# Crystals of space group I-4 and their density and mean nearest-neighbour distance

Below you will find 9 crystals of space group I-4. Their density and mean nearest-neighbour distance were computed with GFN1-xTB in tblite 0.8.0. The mean atomic mass column is not computed by the method. It is fixed by the formula of each crystal.

<table>
<tr><th>crystal</th><th>mean atomic mass (u)</th><th>density (g/cm³)</th><th>mean nearest-neighbour distance (Å)</th></tr>
<tr><td>AlGaIn2P4</td><td>56.3</td><td>3.923</td><td>2.424</td></tr>
<tr><td>Al5SbP4</td><td>38.1</td><td>2.891</td><td>2.395</td></tr>
<tr><td>Al5As4P</td><td>46.6</td><td>3.584</td><td>2.389</td></tr>
<tr><td>Si4PbC5</td><td>38.0</td><td>5.189</td><td>1.958</td></tr>
<tr><td>HfSi4GeN8</td><td>34.0</td><td>4.989</td><td>1.780</td></tr>
<tr><td>ZrSi5N8</td><td>24.6</td><td>3.698</td><td>1.779</td></tr>
<tr><td>HfSi5N8</td><td>30.8</td><td>4.633</td><td>1.776</td></tr>
<tr><td>TiSi4GeN8</td><td>24.6</td><td>3.837</td><td>1.773</td></tr>
<tr><td>TiSi5N8</td><td>21.5</td><td>3.425</td><td>1.770</td></tr>
</table>

Among these crystals, Si4PbC5 has the highest density (5.189 g/cm³) and Al5SbP4 the lowest (2.891 g/cm³). We do not see any clear link between mean atomic mass and density for these crystals. The 6 crystals that contain silicon have a mean density of 4.295 g/cm³. For the others the mean is 3.466 g/cm³. Here is a clean group trend in density, increasing at every step: TiSi5N8 3.425 g/cm³, ZrSi5N8 3.698 g/cm³, HfSi5N8 4.633 g/cm³.